### Results for films that contain platinum: work function and density of states near the Fermi level

The table lists work function and density of states near the Fermi level for 7 films that contain platinum. We compute all values with MS2 in GPAW 26.7.0. We take structures that were relaxed beforehand with PBE, not with the method of these calculations.

| crystal | crystal structure | film | work function (eV) | DOS within 0.2 eV of the Fermi level (states/eV per atom) |
|---|---|---|---|---|
| NiPtRe6(0001) | – | 9 Å, Pt at the surface | 5.501 | 0.56 |
| CoPtSiGe(100) | P2_1 | 9.6 Å | 4.711 | 0.53 |
| ZrPtGe2(100) | Pmn2_1 | 8.2 Å | 4.164 | 0.51 |
| PtSn2(111) | fluorite | 15.1 Å | 4.223 | 0.46 |
| Al4CuPt(100) | I422 | 6.1 Å | 4.459 | 0.44 |
| Co2PtIrSi4(001) | – | 9 Å, Pt at the surface | 4.851 | 0.44 |
| AlPt(110) | P2_13 | 10.4 Å | 4.675 | 0.36 |

We find no clear link between the work function and the density of states near the Fermi level for these crystals. CoPtSiGe(100) matches AlPt(110) closely in work function (4.711 eV against 4.675 eV) but not in density of states near the Fermi level, where it has 0.53 states/eV per atom against 0.36 states/eV per atom. NiPtRe6(0001) has the largest work function in the table, at 5.501 eV, and ZrPtGe2(100) the smallest, at 4.164 eV.